# The density of states near the Fermi level, degree of spin polarisation near the Fermi level and net spin moment per atom of crystals that contain gallium

For 6 crystals that contain gallium, the density of states near the Fermi level, degree of spin polarisation near the Fermi level and net spin moment per atom were calculated with SCAN in GPAW. The values are collected in the following table. The crystal structures used in these calculations had previously been relaxed with PBE. The mean atomic mass in the table is not a calculated result but follows directly from the chemical formula.

| crystal | DOS within 0.2 eV of the Fermi level (states/eV per atom) | degree of spin polarisation (%) | mean atomic mass (u) | net moment per atom (μB) |
|---|---|---|---|---|
| V6GaPb (Pm-3) | 1.4 | 43.5 | 72.8 | 0.285 |
| TiGa2Ag (Heusler) | 0.6 | 35.3 | 73.8 | 0.338 |
| Mn2GaAg4Si (R-3m) | 0.3 | 14.6 | 79.9 | 1.069 |
| Mn2GaAg4Sn (R-3m) | 0.3 | 18.7 | 91.2 | 1.080 |
| Mn2GaAg4Pb (R-3m) | 0.3 | 17.7 | 102.3 | 1.097 |
| Mn3GaFe3Bi (P-6m2) | 0.7 | 29.6 | 76.4 | 1.876 |

The net spin moment per atom and the mean atomic mass tend to rise together: where the net spin moment per atom is larger, the mean atomic mass is mostly higher too. The trend does not hold for Mn3GaFe3Bi and Mn2GaAg4Sn. Although the net spin moment per atom of Mn3GaFe3Bi is larger, at 1.876 μB compared with 1.080 μB, its mean atomic mass is lower: 76.4 u against 91.2 u. Among these crystals, Mn3GaFe3Bi has the largest net spin moment per atom, at 1.876 μB, and V6GaPb the smallest, at 0.285 μB.